**Crystals of space group Cmc2_1 compared by Young's modulus and lattice parameter c**

Using UPET 0.3.1 at the PET-OMat-S+D3(BJ) level, we have calculated the Young's modulus and lattice parameter c of 9 crystals of space group Cmc2_1, and the table below sets them side by side.

\begin{tabular}{lrr}
\hline
crystal & Young's modulus (GPa) & c (Å) \\
\hline
GaIn2Sb3 & 56.06 & 7.425 \\
CdHg2S3 & 41.66 & 6.816 \\
Na2Se2S & 33.40 & 6.742 \\
GaIn2P3 & 95.22 & 6.647 \\
ScIn2N3 & 128.21 & 5.619 \\
Ge2N2O & 135.10 & 5.144 \\
In3BN4 & 184.45 & 5.118 \\
In2BN3 & 236.60 & 5.022 \\
Si2N2O & 207.07 & 4.855 \\
\hline
\end{tabular}

The Young's modulus ranges from 33.40 GPa for Na2Se2S up to 236.60 GPa for In2BN3. On the whole, crystals with a higher Young's modulus tend to have a smaller lattice parameter c, although the trend is not without exceptions. Looking closely, GaIn2Sb3 and Na2Se2S do not fit the pattern. The Young's modulus is 56.06 GPa for GaIn2Sb3 and 33.40 GPa for Na2Se2S, while the lattice parameter c is 7.425 Å for GaIn2Sb3 and 6.742 Å for Na2Se2S, so the lattice parameter c of GaIn2Sb3 is larger. Among the crystals, 5 contain nitrogen. Their Young's modulus averages 178.29 GPa, and that of the others averages 56.59 GPa.